## Computed density of states near the Fermi level and work function, films that contain aluminium

Below are density of states near the Fermi level and work function for 13 films that contain aluminium. All values come from LDA calculations run in SIESTA. The crystal structures had been relaxed with PBE before these calculations.

```
crystal        crystal structure    film  DOS within 0.2 eV of the Fermi level (states/eV per atom)  work function (eV)
AlCo(110)              CsCl type   6.0 Å                                                       0.93               4.867
AlRh(110)              CsCl type   6.4 Å                                                       0.50               4.845
AlNi(110)              CsCl type   8.2 Å                                                       0.50               4.821
TiAlNiRu(110)               P4mm   6.5 Å                                                       0.51               4.558
AlNiCu(100)                 Imm2   5.5 Å                                                       0.56               4.265
Li3Al2(0001)                R-3m  18.8 Å                                                       0.39               4.076
Al2Ni(001)                  Immm   8.0 Å                                                       0.57               4.029
Al7Cu(11-20)                R-3m   7.1 Å                                                       0.40               3.973
ScZnAlPd(110)              F-43m   9.0 Å                                                       0.62               3.937
MgAl(10-10)                 R-3m   5.3 Å                                                       0.42               3.739
Hf2AlNi2(100)             P4/mbm   7.0 Å                                                       0.81               3.608
ZrAlNi(10-10)              P-62m  11.9 Å                                                       0.72               3.492
Li9Al4(100)                  P-1   4.3 Å                                                       0.42               2.552
```

At 0.93 states/eV per atom, the density of states near the Fermi level of AlCo(110) is the highest in the table. At 0.39 states/eV per atom, that of Li3Al2(0001) is the lowest. No consistent trend connects the densities of states near the Fermi level to the work functions in this set.